**Density of states at the Fermi level, volume per atom and formation energy of crystals of two elements**

For 6 crystals of two elements, we calculated the density of states at the Fermi level, volume per atom and formation energy with PBE, using GPAW, and collect the results here. No calculation is needed for the mean atomic mass, which the formula fixes.

```
crystal  structure  DOS at the Fermi level (states/eV per atom)  volume per atom (Å³)  formation energy (eV/atom)  mean atomic mass (u)
Si3C           R3m                                          0.2                 14.91                       0.289                 24.07
Ag2Pd         Immm                                          0.3                 16.84                      -0.053                107.39
GeSb        P4/mmm                                          0.5                 25.35                       0.227                 97.19
GeSb     rock salt                                          0.5                 24.52                       0.139                 97.19
NiCu      I4_1/amd                                          1.0                 11.37                       0.044                 61.12
TiMo     CsCl type                                          1.9                 15.86                      -0.023                 71.91
```

In this set, the volume per atom is largest for GeSb (P4/mmm) (25.35 Å³) and smallest for NiCu (11.37 Å³). On the whole, entries whose mean atomic mass is higher also show a larger volume per atom. Compare Ag2Pd and GeSb (P4/mmm): Ag2Pd has the higher mean atomic mass, 107.39 u against 97.19 u, yet its volume per atom of 16.84 Å³ is smaller than the 25.35 Å³ found for GeSb (P4/mmm).